**Tabulated formation energies of crystals of three elements**

Calculations with PET-MAD-S 1.6, carried out in UPET, provide the formation energies of the 15 crystals of three elements listed below. The mean atomic mass listed in the table is obtained from the formula and not from the calculations.

| crystal | structure | mean atomic mass (u) | formation energy (eV/atom) |
|---|---|---|---|
| ZrSi3C4 | P3m1 | 28 | -0.19 |
| GeSiC2 | P3m1 | 31 | 0.02 |
| Al6AsP5 | Cm | 33 | -0.71 |
| Zr5SiN8 | R-3m | 43 | -1.54 |
| SrCdF4 | P4/mmm | 46 | -3.37 |
| Si3Ge4C | R3m | 48 | 0.31 |
| Al2SbP | Pm | 52 | -0.43 |
| ZrMo2N3 | P-6m2 | 54 | -0.80 |
| Al6Cu3Pt | Pm | 55 | -0.43 |
| Zr2SiC | Pmm2 | 56 | -0.32 |
| Ga3AlAs4 | P3m1 | 67 | -0.47 |
| K3AuGe4 | Pmmn | 76 | -0.31 |
| ZnHgS2 | P3m1 | 83 | -0.59 |
| In2TeS2 | I4_1md | 84 | -0.67 |
| Zr3HfRe8 | P3m1 | 162 | -0.42 |

Within this set of crystals, the mean atomic mass shows no evident dependence on the formation energy. A mean formation energy of -0.05 eV/atom is obtained for the 4 crystals that contain carbon, against -0.89 eV/atom for all others.